The table below lists the minimum direct gap and effective hole mass of 7 crystals of three elements, calculated with optB88-vdW in VASP 6.6.1. Structural relaxation was carried out separately, with r2SCAN, prior to these calculations. The mean atomic mass is not a result of the calculations. It follows directly from the formula.

| crystal | structure | minimum direct gap (eV) | hole mass (mₑ) | mean atomic mass (u) |
|---|---|---|---|---|
| Al3Sb2As | I-4m2 | 0.957 | 0.19 | 66.56 |
| Ga2InP3 | P3m1 | 0.843 | 0.19 | 57.86 |
| GeSnC2 | Cm | 1.878 | 0.37 | 53.84 |
| Al7GaP8 | Pm | 1.911 | 0.42 | 31.65 |
| TiSiC2 | P6_3mc | 1.089 | 1.82 | 24.99 |
| Al2PN | Cm | 0.800 | 0.45 | 24.74 |
| LiH2N | I-4 | 3.611 | 4.26 | 5.74 |

Averaged over the 3 crystals that contain phosphorus, the effective hole mass is 0.35 mₑ. For the rest of the table the mean is 1.66 mₑ. Crystals with a larger effective hole mass tend to have a lower mean atomic mass, although the trend is not strict. One departure from the trend: TiSiC2 has a larger effective hole mass than Al2PN (1.82 mₑ versus 0.45 mₑ), while its mean atomic mass is higher (24.99 u versus 24.74 u).